### Calculated values of mean nearest-neighbour distance, Young's modulus and elastic constant C11 for crystals of two elements

We calculate the mean nearest-neighbour distance, Young's modulus and elastic constant C11 of 11 crystals of two elements with PBE in VASP, and the table below gives the results.

| crystal | mean nearest-neighbour distance (Å) | Young's modulus (GPa) | C11 (GPa) |
|---|---|---|---|
| InFe3 (Cu3Au type) | 2.695 | 150.55 | 177 |
| MoSb (WC type) | 2.741 | 187.71 | 186 |
| Ag3Hg (Cu3Au type) | 2.992 | 60.09 | 98 |
| TaZn2 (cubic Laves) | 2.657 | 234.14 | 284 |
| FeRh (CsCl type) | 2.603 | 204.99 | 260 |
| SiO2 (P4_2/mnm) | 1.775 | 484.27 | 391 |
| SnC3 (P-4m2) | 1.811 | 310.84 | 386 |
| AlN (rock salt) | 2.035 | 502.47 | 423 |
| Si3N4 (Fd-3m) | 1.816 | 581.55 | 514 |
| InSb (wurtzite) | 2.870 | 48.64 | 64 |
| ZnBe5 (P6/mmm) | 2.198 | 221.68 | 224 |

Of all entries, Ag3Hg shows the largest mean nearest-neighbour distance (2.992 Å) and SiO2 the smallest mean nearest-neighbour distance (1.775 Å). We see mean nearest-neighbour distance and Young's modulus move in opposite directions in most rows: a crystal with a larger mean nearest-neighbour distance usually has a lower Young's modulus.

The tendency does not hold for AlN and SnC3. Although AlN has the larger mean nearest-neighbour distance of the two, 2.035 Å against 1.811 Å, its Young's modulus of 502.47 GPa is higher than the 310.84 GPa of SnC3. With almost equal mean nearest-neighbour distance, 1.811 Å for SnC3 and 1.816 Å for Si3N4, the two crystals still differ clearly in Young's modulus (310.84 GPa and 581.55 GPa).